# Calculated values of entropy at 298 K and density for crystals of space group Pm-3m

This brief records the entropy at 298 K and density calculated for 12 crystals of space group Pm-3m. All values came from PET-OMAD-S calculations run in UPET.

| crystal | entropy at 298 K (J/(K·mol of atoms)) | density (g/cm³) |
|---|---|---|
| RbK3Br4 | 51 | 3.0 |
| KNa3Cl4 | 40 | 2.1 |
| Na4ICl3 | 42 | 2.7 |
| TiGa3N4 | 19 | 6.8 |
| BaB6 | 11 | 4.4 |
| Na4I3Br | 49 | 3.7 |
| RbK3F4 | 36 | 2.9 |
| RbK3Cl4 | 44 | 2.3 |
| TiAl3N4 | 11 | 4.5 |
| Sc3AlO | 23 | 3.6 |
| SrCa3O4 | 23 | 3.9 |
| LuTi3N4 | 18 | 7.7 |

Down one group of the periodic table, the entropy at 298 K rose steadily: RbK3F4 36 J/(K·mol of atoms), RbK3Cl4 44 J/(K·mol of atoms), RbK3Br4 51 J/(K·mol of atoms). In general, the density was lower where the entropy at 298 K was higher.

An exception appeared between RbK3Br4 and KNa3Cl4. The entropy at 298 K was 51 J/(K·mol of atoms) for RbK3Br4 and 40 J/(K·mol of atoms) for KNa3Cl4, but the density was 3.0 g/cm³ and 2.1 g/cm³, so the density of RbK3Br4 was higher. Likewise, Na4I3Br showed the higher entropy at 298 K (49 J/(K·mol of atoms), compared with 36 J/(K·mol of atoms) for RbK3F4), while its density was higher (3.7 g/cm³, compared with 2.9 g/cm³).